For 12 crystals of space group R3m, the mean nearest-neighbour distance and density were calculated with r2SCAN+D3(BJ)-ATM using the unnamed code. The results are given below. No calculation is involved in the mean atomic mass, which is determined by the formula. The results do not indicate which of these crystals can actually be made. Some of them have so far only been proposed on paper.

```
crystal	mean nearest-neighbour distance (Å)	density (g/cm³)	mean atomic mass (u)
Zr2AuIrSn2	2.7134	10.271	135
TiNb4CN4	2.1695	7.674	49
GaBiTeSe2	2.7844	6.931	113
ZnCdO2	2.0103	6.319	52
Cd5Te4Se	2.7693	5.717	115
BaSrTi2O6	2.0572	5.591	42
GaSe	2.4447	4.993	74
Al2InBSb4	2.5423	4.991	83
ZnGaAsS	2.3672	4.779	61
Al2InBAs4	2.3360	4.572	60
GaInS2	2.4295	4.307	62
Al2InBP4	2.2421	3.246	38
```

The mean nearest-neighbour distance and the mean atomic mass generally rise together across the table. The tendency does not hold for Al2InBP4 and ZnCdO2. Although Al2InBP4 has the larger mean nearest-neighbour distance, 2.2421 Å compared with 2.0103 Å, its mean atomic mass of 38 u is lower than the 52 u of ZnCdO2. In the series Al2InBP4 2.2421 Å, Al2InBAs4 2.3360 Å, Al2InBSb4 2.5423 Å, one element is replaced by the next one down its group, and the mean nearest-neighbour distance rises at each step. The mean nearest-neighbour distance ranges from 2.0103 Å for ZnCdO2 to 2.7844 Å for GaBiTeSe2.